The table below gives density of states near the Fermi level and defect formation energy for 17 point defects in crystals that contain copper. All values were obtained from PBE calculations carried out in GPAW.

```
crystal,crystal structure,defect,DOS within 0.4 eV of the Fermi level (states/eV per atom),defect formation energy (eV)
Ba2LaTaCu2O8,P4/mmm,"La-on-Ba antisite, cell of 28 atoms",0.098,-1.54
CuBiTeO,P4/nmm,"Te vacancy, cell of 31 atoms",0.151,2.08
Cu3P,P-3c1,"Cu vacancy (next to 9 Cu and 3 P), cell of 23 atoms",0.191,-0.16
LiCu2P2,I4/mmm,"Cu-on-P antisite, cell of 25 atoms",0.266,1.21
CuAu,P4/mmm,"Au-on-Cu antisite, cell of 32 atoms",0.299,0.28
Al5CuMo2,P4/mmm,"Al-on-Mo antisite (next to 12 Al), cell of 32 atoms",0.300,2.01
ZrCuSiAs,P4/nmm,"Si-on-Cu antisite, cell of 32 atoms",0.316,2.06
AlCu,R-3m,"Cu-on-Al antisite, cell of 32 atoms",0.328,0.29
MgCu2,cubic Laves,"Mg vacancy, cell of 23 atoms",0.362,1.06
Al5Cu2AgIr2,Cm,"Cu vacancy (10-fold site), cell of 29 atoms",0.375,1.11
Mg2Cu3Au,R-3m,"Mg-on-Au antisite, −0.75% biaxial strain in the (0001) plane, cell of 24 atoms",0.378,0.92
Al7Cu,Cmmm,"Al vacancy (next to 11 Al and 1 Cu), cell of 31 atoms",0.392,0.58
Ta2Nb2Al10CuAg,I4/mmm,"Nb vacancy, cell of 31 atoms",0.418,1.37
Cu4O3,I4_1/amd,"Cu vacancy (2-fold site), cell of 27 atoms",0.453,0.54
Hf10CuSn7,P-31m,"Sn-on-Hf antisite (14-fold site), cell of 36 atoms",0.525,1.30
Hf2CuSb3,P-4m2,"Sb vacancy (5-fold site), cell of 23 atoms",0.596,2.63
CoNiCu4,R-3m,"Cu-on-Ni antisite, cell of 24 atoms",0.981,-0.17
```

The data give no clear sign that the density of states near the Fermi level depends on the defect formation energy. Of all entries, the Cu-on-Ni antisite in CoNiCu4 shows the highest density of states near the Fermi level and the La-on-Ba antisite in Ba2LaTaCu2O8 the lowest, at 0.981 states/eV per atom and 0.098 states/eV per atom respectively. A mean density of states near the Fermi level of 0.234 states/eV per atom is found for the 3 crystals that contain oxygen, compared with 0.409 states/eV per atom for the rest. Each defect is neutral, and its energy is defined for atoms exchanged with the pure elements.